### Degree of spin polarisation near the Fermi level, volume per atom and net spin moment per atom of crystals of two elements

For 8 crystals of two elements, the table reports the degree of spin polarisation near the Fermi level, volume per atom and net spin moment per atom. These are calculated values: VASP 6.6.1 was used with PBE throughout.

\begin{tabular}{lrrr}
\hline
crystal & degree of spin polarisation (\%) & volume per atom (Å³) & net moment per atom (μB) \\
\hline
CoCu7 (Pmmm) & 45 & 11.850 & 0.19 \\
CoRu (CsCl type) & 47 & 12.493 & 0.84 \\
CuRh (Pmma) & 14 & 13.284 & 0.37 \\
TiAu3 (I4/mmm) & 8 & 17.350 & 0.08 \\
CrP (zinc blende) & 3 & 18.584 & 1.17 \\
TiTe (rock salt) & 66 & 23.213 & 0.67 \\
CrSe (zinc blende) & 100 & 24.506 & 2.00 \\
NdTe (rock salt) & 89 & 33.455 & 1.87 \\
\hline
\end{tabular}

Looking at the net spin moment per atom and the volume per atom side by side, the two tend to rise together. CoRu and TiAu3 go against this tendency. The net spin moment per atom of CoRu (0.84 μB) is larger than that of TiAu3 (0.08 μB), yet its volume per atom (12.493 Å³) is smaller than the volume per atom of TiAu3 (17.350 Å³). NdTe has the largest volume per atom in this set, 33.455 Å³, while CoCu7 has the smallest, 11.850 Å³.